### Table of formation energy and density for crystals that contain thallium

For 8 crystals that contain thallium, the table gives the formation energy and density as we calculate them with PBE, using Quantum ESPRESSO.

| crystal | structure | formation energy (eV/atom) | density (g/cm³) |
|---|---|---|---|
| TlS | I4/mcm | -0.087 | 7.649 |
| Ba2TlReO6 | Fm-3m | -1.944 | 7.147 |
| Li2TlAg | Heusler | -0.228 | 7.498 |
| Tl2SnPbI6 | P4/m | -0.694 | 5.329 |
| NaTlCl2 | R-3m | -1.428 | 4.333 |
| CsTlBrCl | P4mm | -1.477 | 4.367 |
| Tl2CO | P3m1 | 0.559 | 9.435 |
| Tl3I2Br | P-6m2 | -0.819 | 6.142 |

NaTlCl2 gives the lowest density we find in this table, 4.333 g/cm³, while Tl2CO gives the highest density, 9.435 g/cm³. In most cases, a higher density goes with a higher formation energy. Ba2TlReO6 and Tl2SnPbI6 go against this tendency. The density of Ba2TlReO6 is higher (7.147 g/cm³ against 5.329 g/cm³), yet its formation energy is lower (-1.944 eV/atom against -0.694 eV/atom).